For 10 crystals of space group R-3m that contain thallium, the density, mean nearest-neighbour distance, band gap and lattice parameter c were calculated with PBE using GPAW, and the results are collected in the following table.

| crystal | density (g/cm³) | mean nearest-neighbour distance (Å) | band gap (eV) | c (Å) |
|---|---|---|---|---|
| InTl | 9.17 | 3.435 | 0.0 | 16.88 |
| GaTlTe2 | 7.32 | 3.013 | 0.0 | 23.55 |
| TlPb | 10.95 | 3.526 | 0.0 | 17.23 |
| TlAuO2 | 11.96 | 2.403 | 0.0 | 18.07 |
| TlSbTe2 | 7.00 | 3.187 | 0.2 | 23.71 |
| NaTlO2 | 7.69 | 2.372 | 0.7 | 16.72 |
| KTlO2 | 7.01 | 2.453 | 0.9 | 18.49 |
| LuTlO2 | 10.28 | 2.433 | 1.0 | 19.55 |
| YTlS2 | 5.62 | 2.882 | 1.5 | 22.53 |
| Al2Tl2SO3 | 5.56 | 2.220 | 1.6 | 16.96 |

At one end of the range lies TlAuO2, with a density of 11.96 g/cm³. At the other lies Al2Tl2SO3, with 5.56 g/cm³. On the whole, a higher density goes with a smaller band gap in this table. LuTlO2 and GaTlTe2 run against this tendency: the density of LuTlO2 is higher (10.28 g/cm³ against 7.32 g/cm³), yet its band gap is larger (1.0 eV against 0.0 eV). TlSbTe2 and KTlO2 have nearly the same density, 7.00 g/cm³ and 7.01 g/cm³, but clearly different band gap, 0.2 eV and 0.9 eV. With PBE, calculated volumes are usually a little too large, and the densities correspondingly a little too low.